The table covers 6 crystals of space group Amm2 that contain boron. Its columns give the mean nearest-neighbour distance and formation energy, as calculated with LDA in SIESTA 5.4.2.

| crystal | mean nearest-neighbour distance (Å) | formation energy (eV/atom) |
|---|---|---|
| Hf3CoRu2B3 | 2.33 | −0.807 |
| Hf3Co2RuB3 | 2.30 | −0.795 |
| ScB5As6 | 2.03 | 0.457 |
| InB5As6 | 2.00 | 0.610 |
| AlB5As6 | 1.98 | 0.495 |
| LiSn2B4 | 1.92 | 0.565 |

Hf3CoRu2B3 has the largest mean nearest-neighbour distance in the table (2.33 Å). The smallest belongs to LiSn2B4 (1.92 Å). The formation energy and the mean nearest-neighbour distance tend to move in opposite directions. A higher formation energy usually goes with a smaller mean nearest-neighbour distance. Compare InB5As6 and AlB5As6. The formation energy is 0.610 eV/atom for InB5As6 and 0.495 eV/atom for AlB5As6. The mean nearest-neighbour distance is 2.00 Å for InB5As6 and 1.98 Å for AlB5As6. So InB5As6 has the higher formation energy but the larger mean nearest-neighbour distance.